## Calculated distance to the site's neighbours, density of states near the Fermi level, change in volume per atom and substitution energy of point defects in crystals that contain niobium

The following table contains the distance to the site's neighbours, density of states near the Fermi level, change in volume per atom and substitution energy of 6 point defects in crystals that contain niobium. None of the values are measured. They were obtained from calculations with PBEsol in the unnamed code.

```
crystal    crystal structure                      defect  mean distance to neighbours (Å)  DOS within 0.4 eV of the Fermi level (states/eV per atom)  change in volume (%)  substitution energy (eV)
Nb2C               CdI2 type  Bi-doped, cell of 27 atoms                            2.543                                                        0.4                 1.796                     3.840
NbN                NiAs type   H-doped, cell of 36 atoms                            2.188                                                        0.3                -0.102                     2.895
TaNb3Al12               P2/m  Ni-doped, cell of 32 atoms                            2.773                                                        0.4                -0.588                     0.990
Ta2Nb4C3                  Cm  Mo-doped, cell of 27 atoms                            2.142                                                        0.4                -0.667                     0.497
Nb                       bcc  Pd-doped, cell of 32 atoms                            2.833                                                        1.3                -0.682                    -0.757
Nb3Te                  Pm-3n   P-doped, cell of 32 atoms                            2.838                                                        0.5                -1.484                    -0.942
```

The highest density of states near the Fermi level in the table belongs to Pd-doped Nb (1.3 states/eV per atom), while H-doped NbN has the lowest (0.3 states/eV per atom). Crystals with a higher density of states near the Fermi level tend to have a smaller change in volume per atom, although the relation is not strict. The comparison of Bi-doped Nb2C with H-doped NbN runs against this pattern. Although Bi-doped Nb2C has a higher density of states near the Fermi level (0.4 states/eV per atom versus 0.3 states/eV per atom), its change in volume per atom of 1.796 % is larger than that of H-doped NbN (-0.102 %). All defects considered here are neutral. Their energies are given for atoms exchanged with the pure elements.